### Carbon-doped crystals: change in volume per atom and density of states near the Fermi level

Here are 10 carbon-doped crystals with their change in volume per atom and density of states near the Fermi level. These values come from r2SCAN calculations run in VASP.

```
crystal  crystal structure                     defect  change in volume (%)  DOS within 0.4 eV of the Fermi level (states/eV per atom)
HfTi3N2               Amm2  C-doped, cell of 24 atoms                  0.74                                                      0.468
ZrHf2N2                R3m  C-doped, cell of 35 atoms                  0.39                                                      0.361
TaWN2                P-6m2  C-doped, cell of 36 atoms                  0.16                                                      0.376
BaIr2B2             I4/mmm  C-doped, cell of 25 atoms                 −0.90                                                      0.276
WB2               P6_3/mmc  C-doped, cell of 24 atoms                 −0.92                                                      0.150
ZrB2                P6/mmm  C-doped, cell of 24 atoms                 −1.00                                                      0.138
PdTeSe                P3m1  C-doped, cell of 27 atoms                 −1.34                                                      0.426
MoP                WC type  C-doped, cell of 36 atoms                 −1.52                                                      0.400
Hf2S              P6_3/mmc  C-doped, cell of 24 atoms                 −1.60                                                      0.319
In3AsP2              P-3m1  C-doped, cell of 24 atoms                 −2.17                                                      0.445
```

If you sort by change in volume per atom, C-doped HfTi3N2 comes out on top with 0.74 % and C-doped In3AsP2 at the bottom with −2.17 %. For these crystals, knowing the density of states near the Fermi level doesn't tell you much about the change in volume per atom.